## Manganese-doped crystals that contain oxygen: gap between filled and empty levels and maximum atomic spin moment from calculation

The table lists the calculated gap between filled and empty levels and maximum atomic spin moment of 8 manganese-doped crystals that contain oxygen, obtained at the PBEsol level with GPAW 26.7.0.

\begin{tabular}{lrrrr}
\hline
crystal & crystal structure & defect & gap between filled and empty levels (eV) & max. spin moment of an atom (μB) \\
\hline
Cu2O & Pn-3m & Mn-doped, cell of 24 atoms & 0.000 & 3.7 \\
FeBO3 & R-3c & Mn-doped, cell of 40 atoms & 0.000 & 3.8 \\
NaYCo4O8 & F-43m & Mn-doped, cell of 28 atoms & 0.000 & 2.3 \\
BiFeO3 & R3c & Mn-doped, cell of 30 atoms & 0.047 & 3.6 \\
TiVO3 & R3c & Mn-doped, cell of 40 atoms & 0.184 & 3.9 \\
MgZnO2 & P3m1 & Mn-doped, cell of 36 atoms & 0.192 & 4.2 \\
LuAgO2 & R-3m & Mn-doped, cell of 28 atoms & 0.669 & 3.7 \\
Sc2Si2O7 & C2/m & Mn-doped, cell of 33 atoms & 0.782 & 3.6 \\
\hline
\end{tabular}

In this table, the gap between filled and empty levels and the maximum atomic spin moment showed no clear relation to each other.